Calculated mean nearest-neighbour distance and surface energy of films that contain nickel

UPET 0.3.1 was used with PET-OMat-S to calculate the mean nearest-neighbour distance and surface energy of 15 films that contain nickel. The table gives the results.

```json
[
  {"crystal": "TiNiSi(001)", "crystal structure": "Pnma", "film": "13.9 Å", "mean nearest-neighbour distance (Å)": 2.391, "surface energy (J/m²)": 2.402},
  {"crystal": "InNi2Sb(100)", "crystal structure": "Pmn2_1", "film": "5.7 Å", "mean nearest-neighbour distance (Å)": 2.526, "surface energy (J/m²)": 1.046},
  {"crystal": "MnNi(10-10)", "crystal structure": "R-3m", "film": "7.7 Å", "mean nearest-neighbour distance (Å)": 2.436, "surface energy (J/m²)": 2.251},
  {"crystal": "InNi4Sb(11-20)", "crystal structure": "P-6m2", "film": "6.4 Å", "mean nearest-neighbour distance (Å)": 2.550, "surface energy (J/m²)": 1.015},
  {"crystal": "HfCoNiSi2(100)", "crystal structure": "I-4m2", "film": "7.5 Å", "mean nearest-neighbour distance (Å)": 2.324, "surface energy (J/m²)": 2.177},
  {"crystal": "Fe2CoNi(100)", "crystal structure": "Imm2", "film": "4.9 Å", "mean nearest-neighbour distance (Å)": 2.400, "surface energy (J/m²)": 2.314},
  {"crystal": "CoNiSi4(100)", "crystal structure": "Pmmn", "film": "7.6 Å", "mean nearest-neighbour distance (Å)": 2.308, "surface energy (J/m²)": 1.470},
  {"crystal": "Ni5Pd(100)", "crystal structure": "C2/m", "film": "18.6 Å", "mean nearest-neighbour distance (Å)": 2.483, "surface energy (J/m²)": 2.118},
  {"crystal": "BaNi2AsP(100)", "crystal structure": "I4mm", "film": "7.9 Å", "mean nearest-neighbour distance (Å)": 2.442, "surface energy (J/m²)": 0.592},
  {"crystal": "NiPdSiGe(010)", "crystal structure": "Pmn2_1", "film": "10.9 Å", "mean nearest-neighbour distance (Å)": 2.400, "surface energy (J/m²)": 1.176},
  {"crystal": "CoNiSi2(100)", "crystal structure": "Pmn2_1", "film": "7.8 Å", "mean nearest-neighbour distance (Å)": 2.244, "surface energy (J/m²)": 1.915},
  {"crystal": "Al2CoNi(010)", "crystal structure": "Pmc2_1", "film": "14.8 Å", "mean nearest-neighbour distance (Å)": 2.373, "surface energy (J/m²)": 1.903},
  {"crystal": "CoNiRu(010)", "crystal structure": "Imm2", "film": "7.1 Å", "mean nearest-neighbour distance (Å)": 2.465, "surface energy (J/m²)": 2.613},
  {"crystal": "TiNiO3(0001)", "crystal structure": "R-3", "film": "4.5 Å", "mean nearest-neighbour distance (Å)": 1.827, "surface energy (J/m²)": 1.751},
  {"crystal": "AlFeCoNi(110)", "crystal structure": "P4mm", "film": "6.1 Å", "mean nearest-neighbour distance (Å)": 2.409, "surface energy (J/m²)": 1.834}
]
```

The table shows no clear relation between the mean nearest-neighbour distance and the surface energy. MnNi(10-10) and BaNi2AsP(100) have nearly the same mean nearest-neighbour distance, 2.436 Å and 2.442 Å. Their surface energy differs clearly, 2.251 J/m² against 0.592 J/m².